**Results for films that contain silicon: work function and density of states near the Fermi level**

The table below lists the work function and density of states near the Fermi level of 9 films that contain silicon, all calculated with LDA in VASP. The structures themselves come from an earlier relaxation with PBE, not from the method used for the properties.

```
crystal         crystal structure    film  work function (eV)  DOS within 0.2 eV of the Fermi level (states/eV per atom)
NiSi(100)                    Pnma   5.2 Å               5.124                                                       0.73
Pt2SiGe(010)               P2_1/m   7.3 Å               4.976                                                       0.41
CoPtSi4(11-20)               R-3m   3.9 Å               4.959                                                       0.44
Si2GeC(100)                Pmn2_1  11.7 Å               4.957                                                       0.11
CoSi2(11-20)            CdI2 type   5.6 Å               4.913                                                       0.84
MoSiGe(100)                  I4mm   6.6 Å               4.885                                                       0.79
W3Si5Ge(010)                 Fmm2  20.7 Å               4.616                                                       0.40
ZrHfSi4(100)                 Pmma   7.3 Å               4.524                                                       0.42
ZrTiSi2(010)               Pmc2_1  10.4 Å               3.989                                                       0.76
```

The density of states near the Fermi level is highest for CoSi2(11-20) (0.84 states/eV per atom) and lowest for Si2GeC(100) (0.11 states/eV per atom). There is no obvious tendency connecting density of states near the Fermi level and work function in this table, so one cannot be used to guess the other.